## Single layers that contain sulfur: effective electron mass and in-plane Young's modulus

For 10 single layers that contain sulfur, the effective electron mass and in-plane Young's modulus were calculated with PBEsol using VASP, and the results are collected in the table below.

```
crystal    electron mass (mₑ)  in-plane Young's modulus (N/m)
Bi2S3                   0.143                           69.46
GeSnSe2S2               0.333                           70.14
Sb2S3                   0.201                           73.59
BiSbS3                  0.147                           71.99
NbS2Br2                 0.891                           47.36
CdS                     0.498                           69.03
SnSeS                   0.330                           65.07
Mo2Se3S                 0.592                          118.41
Zr2SeS3                 0.421                           67.92
PbS                     0.146                           55.22
```

- At the top of the range for effective electron mass is NbS2Br2, with 0.891 mₑ. At the bottom is Bi2S3, with 0.143 mₑ.
- Knowing the in-plane Young's modulus of a crystal in this table tells us little about its effective electron mass.
- Bi2S3 and CdS have nearly the same in-plane Young's modulus (69.46 N/m and 69.03 N/m), but clearly different values of effective electron mass: 0.143 mₑ and 0.498 mₑ.